Crystals of four elements and their maximum atomic spin moments

For 13 crystals of four elements, the maximum atomic spin moments were calculated with LDA, using Quantum ESPRESSO, and the results are collected in the following table. Structural relaxation was carried out beforehand, with rev-vdW-DF2. The mean atomic mass is not a result of the calculations. It follows directly from the chemical formula.

| crystal | max. spin moment of an atom (μB) | mean atomic mass (u) |
|---|---|---|
| VReTe2Se2 (P-6m2) | 0.65 | 108.38 |
| AgAuReCl6 (R3) | 1.58 | 78.19 |
| CuAuReCl6 (R3) | 1.55 | 73.27 |
| TaVW2S8 (Imm2) | 0.00 | 71.34 |
| LiAuReCl6 (R3) | 0.00 | 66.98 |
| NbCrSe2S2 (P2/m) | 2.08 | 61.16 |
| ZrVSe2S2 (P-3m1) | 0.87 | 60.70 |
| CoIrSb2O6 (P4mm) | 1.31 | 59.07 |
| Ti2CrSe4S2 (P3m1) | 2.17 | 58.64 |
| Ti2VSe4S2 (P3m1) | 0.63 | 58.52 |
| CrFeBr3Cl3 (R3) | 3.64 | 56.74 |
| VCrSe2S2 (P3m1) | 0.34 | 54.17 |
| Cr2GePbO6 (P4mm) | 1.59 | 47.98 |

Sorting the crystals by mean atomic mass gives no recognizable order in the maximum atomic spin moment. Separating the 5 crystals that contain vanadium from the others gives mean maximum atomic spin moments of 0.50 μB and 1.74 μB, respectively.